For this exercise we take 13 crystals that contain iron and tabulate their net spin moment per atom and density, values that were calculated with PBEsol using VASP 6.6.1.

| crystal | structure | net moment per atom (μB) | density (g/cm³) |
|---|---|---|---|
| Ca2MnFeSi2 | P-4m2 | 0.51 | 3.65 |
| Fe3Co3O8 | R-3m | 0.38 | 5.86 |
| Fe2CuO4 | spinel | 0.43 | 6.08 |
| ScAlFe4N2 | P-6m2 | 0.22 | 6.11 |
| La3AlFe2O9 | Cmmm | 0.40 | 7.03 |
| Cd2FeAgO4 | P2/m | 0.53 | 7.58 |
| Y2Fe17C3 | R-3m | 1.42 | 7.60 |
| Fe7Ni | Pmmm | 2.14 | 8.50 |
| MnFe5 | P-3m1 | 1.90 | 8.60 |
| FeCo4Ni3 | P-6m2 | 1.33 | 9.31 |
| MnFeNi9Pd | Amm2 | 0.96 | 9.38 |
| FeCo2Ni2Pd3 | Pm | 1.08 | 10.36 |
| Fe5Ni3Pt2 | P2/m | 1.59 | 11.79 |

The density ranges from 3.65 g/cm³ for Ca2MnFeSi2 up to 11.79 g/cm³ for Fe5Ni3Pt2. As a rule, though not without exceptions, a higher density goes together with a larger net spin moment per atom in this table. One exception is FeCo2Ni2Pd3 compared with Fe7Ni. Its density of 10.36 g/cm³ exceeds the 8.50 g/cm³ of Fe7Ni, while its net spin moment per atom of 1.08 μB is smaller than the 2.14 μB of Fe7Ni. Taking the 5 crystals that contain nickel as one group, we find a mean density of 9.87 g/cm³, and for all other crystals 6.56 g/cm³.